Density and Debye temperature of crystals that contain titanium

Using the unnamed code with PBEsol, we computed the density and Debye temperature of 15 crystals that contain titanium. The table gives the values.

\begin{tabular}{lrrr}
\hline
crystal & structure & density (g/cm³) & elastic Debye temperature (K) \\
\hline
TiO2 & Pa-3 & 4.667 & 755.83 \\
ZrTi5O6 & P-62m & 5.671 & 746.76 \\
ZrTiNbN3 & Imm2 & 7.182 & 716.11 \\
HfTi2C3 & P-3m1 & 8.035 & 715.22 \\
TiO2 & Pbcn & 4.361 & 692.75 \\
Ti2O3 & R-3c & 4.692 & 673.85 \\
HfTiCN & P4mm & 9.669 & 673.54 \\
HfTiN2 & P4/nmm & 10.057 & 625.18 \\
Ti3Mo3Si4 & Amm2 & 6.292 & 588.82 \\
HfTiPC & P4/mmm & 8.010 & 531.94 \\
ZrHfTi2N2 & Cmmm & 7.948 & 517.70 \\
Ti3Ta3Si4 & Amm2 & 8.800 & 496.47 \\
TiSiS4 & I4\_1/amd & 3.002 & 488.38 \\
TiMo8 & I4/mmm & 9.831 & 458.21 \\
TiO2 & C2/c & 2.703 & 241.52 \\
\hline
\end{tabular}

No clear trend linked the Debye temperature to the density in this set of crystals. The Debye temperature ranged from 241.52 K for TiO2 (C2/c) to 755.83 K for TiO2 (Pa-3). Ti2O3 and HfTiCN were close in Debye temperature, at 673.85 K and 673.54 K, yet far apart in density, at 4.692 g/cm³ and 9.669 g/cm³.